The table below lists the ionisation energy and band gap of 7 films that contain fluorine, all calculated with PBEsol in the unnamed plane-wave code.

```
crystal                crystal structure                    film  ionisation energy (eV)  band gap (eV)
Rb3Sr3C3S2O7F3(11-20)                  –   8 Å, S at the surface                    5.24          3.116
BaSrF4(110)                            –  8 Å, Ba at the surface                    6.23          5.523
Cs3AlF6(110)                       Fm-3m                  13.0 Å                    6.50          5.150
CaF2(010)                           Pnma                   7.1 Å                    7.88          6.681
LiAgF4(001)                       P2_1/c                  12.1 Å                    8.40          0.614
InF3(11-20)                         R-3c                   8.1 Å                    9.58          3.117
GaInF6(11-20)                        R-3                  12.9 Å                    9.73          3.146
```

The ionisation energy ranges from 5.24 eV for Rb3Sr3C3S2O7F3(11-20) up to 9.73 eV for GaInF6(11-20). The table shows no clear relationship between the ionisation energy and the band gap.